### Crystals that contain mercury and their band gaps

This table covers band gaps for 18 crystals that contain mercury. The numbers come from calculations. They were run in GPAW with GLLB-SC. The crystal structures were relaxed beforehand with PBEsol. The atomic mass column needs no calculation. The formula fixes it. Keep one limit in mind. The calculations do not show which crystals can be made. Some exist only in theory.

```
crystal           structure  mean atomic mass (u)  band gap (eV)
Cd2HgF6                C2/m                  59.9            4.8
HgPtF6                 R-3m                  63.7            3.7
Zn3HgS4                P3m1                  65.6            2.0
BeHgS2                P-4m2                  68.4            2.2
Zn2HgS3                P3m1                  71.3            1.7
MgHgS2                 P3m1                  72.3            1.9
Zn3HgSe2S2             Amm2                  77.3            1.7
ZnCdHgS3               P3m1                  79.1            1.5
Mg3Hg3Se2S4              Cm                  80.1            1.0
Mg5HgTe5S                Cm                  82.7            2.6
BeCd2HgSe4             Pmm2                  93.8            1.3
Cd2HgSeS2             I-4m2                  94.8            1.2
Zn4BeCdHg2Te4Se4       Fmm2                 100.7            1.0
Mg2Zn3HgTe6            P3m1                 100.9            1.2
Zn2BeHgTe4            I-42m                 106.3            1.7
HgPbO2                 R-3m                 109.9            2.3
HgZnTe2                 R3m                 130.3            0.4
ZnHg5Te6                 P1                 152.8            0.7
```

The mean atomic mass tends to go against the band gap. Crystals whose band gap is larger mostly have a mean atomic mass that is lower. Not every pair fits. HgPbO2 has the larger band gap, 2.3 eV compared with 1.5 eV for ZnCdHgS3. Its mean atomic mass, 109.9 u, is higher than the 79.1 u of ZnCdHgS3. A further exception follows. For Zn2BeHgTe4, the band gap is 1.7 eV. For Mg3Hg3Se2S4, it is 1.0 eV. So Zn2BeHgTe4 has the larger band gap. But the mean atomic mass of Zn2BeHgTe4 is higher, at 106.3 u against 80.1 u for Mg3Hg3Se2S4. The mean band gap is 1.3 eV for the 9 crystals that contain zinc. It is 2.3 eV for the remaining ones. The top value of the band gap belongs to Cd2HgF6: 4.8 eV. The bottom value belongs to HgZnTe2: 0.4 eV.